Using MACE with MACE-MPA-0, the mean nearest-neighbour distance, maximum zone-centre phonon frequency without LO shift, longitudinal speed of sound and bulk modulus were calculated for 7 crystals of four elements. The table shows the results.

```
crystal       structure  mean nearest-neighbour distance (Å)  max. phonon at Γ, no LO shift (cm⁻¹)  longitudinal speed of sound (km/s)  bulk modulus (GPa)
Ti2Mo2Si5Ge3       Amm2                                 2.62                                   367                               7.120              157.38
AlAgSeS             R3m                                 2.34                                   496                               3.758               45.78
Ba3Nb2SnO9       P4/mmm                                 2.25                                   523                               5.920              130.17
Ba4TiRuO8          Cmmm                                 2.24                                   635                               5.068               95.39
Si2Ge2SnC          P3m1                                 2.20                                   573                               5.272               82.33
LiPbIO             C2/m                                 2.20                                   539                               2.220               17.90
K2TaRuO6          Fm-3m                                 2.15                                   810                               6.844              166.06
```

In most cases, a crystal with a higher longitudinal speed of sound also has a higher bulk modulus. Ti2Mo2Si5Ge3 goes against this tendency. Its longitudinal speed of sound is higher than that of K2TaRuO6 (7.120 km/s against 6.844 km/s), yet its bulk modulus, 157.38 GPa, is lower than the 166.06 GPa of K2TaRuO6.